**Crystals of the CdI2 type that contain sulfur and their calculated lattice parameter c, band gap and volume per atom**

Calculations with r2SCAN+rVV10 in VASP supply the lattice parameter c, band gap and volume per atom of 8 crystals of the CdI2 type that contain sulfur, and these values make up the table below. Unlike the other columns, the mean atomic mass is not calculated but obtained from the formula of each crystal.

```
crystal  c (Å)  band gap (eV)  mean atomic mass (u)  volume per atom (Å³)
SiS2     5.880           1.70                  30.7                 18.26
HfS2     5.869           1.35                  80.9                 22.24
ZrS2     5.855           1.17                  51.8                 22.82
PtS2     5.121           0.76                  86.4                 18.68
TiS2     5.726           0.15                  37.3                 19.24
MoS2     5.973           0.00                  53.4                 17.89
PdS2     4.806           0.00                  56.8                 17.55
WS2      6.046           0.00                  82.7                 18.09
```

The largest volume per atom in the table belongs to ZrS2 (22.82 Å³), the smallest to PdS2 (17.55 Å³). On the whole, crystals with a larger volume per atom also have a larger band gap. Consider, as a counterexample, ZrS2 and SiS2. The volume per atom is 22.82 Å³ for ZrS2 and 18.26 Å³ for SiS2, whereas the band gap is 1.17 eV and 1.70 eV, so the band gap of ZrS2 is smaller despite its larger volume per atom. Consider the series TiS2 19.24 Å³, ZrS2 22.82 Å³, HfS2 22.24 Å³. Only one element is exchanged, moving down a group, yet the volume per atom does not change in one direction. With volumes per atom of 18.26 Å³ and 18.09 Å³, SiS2 and WS2 are almost alike in this respect, yet the band gap is 1.70 eV for the one and 0.00 eV for the other.